In the table, 12 sheets that contain manganese appear with their density of states near the Fermi level and maximum atomic spin moment. Each value was calculated with PBEsol in GPAW 26.7.0.

| crystal | DOS within 0.2 eV of the Fermi level (states/eV per atom) | max. spin moment of an atom (μB) |
|---|---|---|
| MnBrO | 0.359 | 3.64 |
| Mn2P2Te3S3 | 0.381 | 3.78 |
| MnFeP2Te6 | 0.385 | 3.77 |
| MnPSe3 | 0.419 | 3.91 |
| Mn2SbPSe6 | 0.438 | 3.57 |
| ZrMnPTe2 | 0.498 | 1.75 |
| MnGeP2Te6 | 0.554 | 1.23 |
| Mn2TeSe | 0.569 | 1.51 |
| MnFeTe2 | 0.611 | 2.00 |
| MnFePBr | 0.633 | 2.39 |
| MnTe | 0.671 | 1.56 |
| MnS | 0.704 | 1.18 |

As a rule, though not without exceptions, the crystals with the larger maximum atomic spin moment were those with the lower density of states near the Fermi level. One exception was MnPSe3. Its maximum atomic spin moment of 3.91 μB was larger than the 3.64 μB of MnBrO, but its density of states near the Fermi level of 0.419 states/eV per atom was higher than the 0.359 states/eV per atom of MnBrO. We also recorded an exception for MnFePBr against MnGeP2Te6. With maximum atomic spin moment values of 2.39 μB and 1.23 μB, MnFePBr was the one with the larger maximum atomic spin moment, but its density of states near the Fermi level (0.633 states/eV per atom) was higher than that of MnGeP2Te6 (0.554 states/eV per atom). Of all entries, MnS had the highest density of states near the Fermi level (0.704 states/eV per atom) and MnBrO the lowest density of states near the Fermi level (0.359 states/eV per atom).